Here we have 9 films with (110) faces. For each one the table gives the surface energy and work function. These are calculated values, from PBEsol runs in GPAW 26.7.0.

| crystal | crystal structure | film | surface energy (J/m²) | work function (eV) |
|---|---|---|---|---|
| NiPt(110) | P4/mmm | 3.8 Å | 2.4 | 5.533 |
| Sc2ZnPb(110) | P4/mmm | 9.8 Å | 1.0 | 3.994 |
| MnAl(110) | P4/mmm | 3.9 Å | 2.2 | 4.585 |
| SnAs(110) | rock salt | 6.1 Å | 0.7 | 4.611 |
| AgRu3(110) | P4/mmm | 5.7 Å | 2.6 | 4.824 |
| NiS(110) | rock salt | 9.9 Å | 0.9 | 5.019 |
| TiAlRu2(110) | P4/mmm | 6.4 Å | 2.7 | 4.705 |
| YN(110) | rock salt | 5.1 Å | 2.7 | 2.850 |
| InAuSn2(110) | P4/mmm | 7.3 Å | 0.5 | 4.210 |

Start with the extremes. NiPt(110) has the largest work function in the table, at 5.533 eV. YN(110) has the smallest, at 2.850 eV. In this table, knowing the surface energy of a crystal tells you little about its work function. The two are not clearly linked.